Table of change in volume per atom and distance to the site's neighbours for point defects in crystals that contain aluminium

Below you'll find 6 point defects in crystals that contain aluminium with their change in volume per atom and distance to the site's neighbours. These are calculated values. The method was PBEsol, run in the unnamed code.

| crystal | crystal structure | defect | change in volume (%) | mean distance to neighbours (Å) |
|---|---|---|---|---|
| AlIr | CsCl type | 3.12% Pb | 1.4 | 2.684 |
| Al3In5Sb6P2 | Pm | Si-doped, cell of 32 atoms | 0.3 | 2.503 |
| AlCu | C2/m | 10% Hg | 2.3 | 2.744 |
| Ti4AlN3 | P6_3/mmc | 4.17% S | 1.6 | 2.229 |
| Al2Ru | Fddd | 12.5% Mn | -0.5 | 2.618 |
| ZnAl3C3 | R3m | 25% Cd | 2.2 | 2.305 |

I see no clear relation between change in volume per atom and distance to the site's neighbours in this table. The largest change in volume per atom belongs to AlCu with 10% Hg, with 2.3 %. The smallest belongs to Al2Ru with 12.5% Mn, with -0.5 %.